Calculated values (PET-OMat-S, UPET) of the distance to the site's neighbours and change in volume per atom are listed for 19 lanthanum-doped crystals.

| crystal | crystal structure | defect | mean distance to neighbours (Å) | change in volume (%) |
|---|---|---|---|---|
| BaMg2Bi2 | P-3m1 | La-doped, cell of 30 atoms | 3.432 | -1.758 |
| ThB6 | Pm-3m | La-doped, cell of 28 atoms | 3.028 | 0.689 |
| Sc2AlGaO6 | R3 | La-doped, cell of 40 atoms | 2.421 | 1.675 |
| SrPt2 | cubic Laves | La-doped, cell of 24 atoms | 3.290 | -0.088 |
| Sr2GeO4 | Ama2 | La-doped, cell of 28 atoms | 2.293 | -0.397 |
| CdPt3 | Cu3Au type | La-doped, cell of 32 atoms | 2.939 | 1.934 |
| SrPtSi | P2_13 | La-doped, cell of 24 atoms | 3.657 | -0.729 |
| AcBa3 | P6_3/mmc | La-doped, cell of 24 atoms | 4.184 | -2.517 |
| Sr2TiReO6 | Fm-3m | La-doped, cell of 40 atoms | 2.772 | 0.234 |
| BaAuAs | P6_3/mmc | La-doped, cell of 24 atoms | 3.416 | -2.026 |
| ZrHf2TiO8 | I-4 | La-doped, cell of 48 atoms | 2.354 | 2.718 |
| MgHfTiO5 | C2/m | La-doped, cell of 48 atoms | 2.374 | 2.408 |
| TiO2 | I4_1/amd | La-doped, cell of 30 atoms | 2.304 | 7.374 |
| HfO2 | Pca2_1 | La-doped, cell of 24 atoms | 2.430 | 5.575 |
| BaSrZn2Ge2 | P-6m2 | La-doped, cell of 24 atoms | 3.453 | -2.637 |
| LiNbO3 | R3c | La-doped, cell of 40 atoms | 2.356 | 4.333 |
| YCo4B | P6/mmm | La-doped, cell of 36 atoms | 3.162 | 1.047 |
| Ti3AlC | Pm-3m | La-doped, cell of 40 atoms | 2.348 | 3.324 |
| Ba2TiNbO6 | P4/mmm | La-doped, cell of 30 atoms | 2.849 | -0.643 |

Distance to the site's neighbours and change in volume per atom mostly run opposite: a larger distance to the site's neighbours usually means a smaller change in volume per atom. La-doped HfO2 and La-doped Sr2GeO4 go against this. La-doped HfO2 has the larger distance to the site's neighbours (2.430 Å against 2.293 Å), yet its change in volume per atom is larger: 5.575 % against -0.397 %. The largest change in volume per atom belongs to La-doped TiO2, at 7.374 %. The smallest belongs to La-doped BaSrZn2Ge2, at -2.637 %. Average change in volume per atom of the 5 crystals that contain barium: -1.916 %. Of the others: 2.150 %. La-doped TiO2 and La-doped Ti3AlC: distance to the site's neighbours 2.304 Å and 2.348 Å, change in volume per atom 7.374 % and 3.324 %. Almost equal in the one, clearly apart in the other.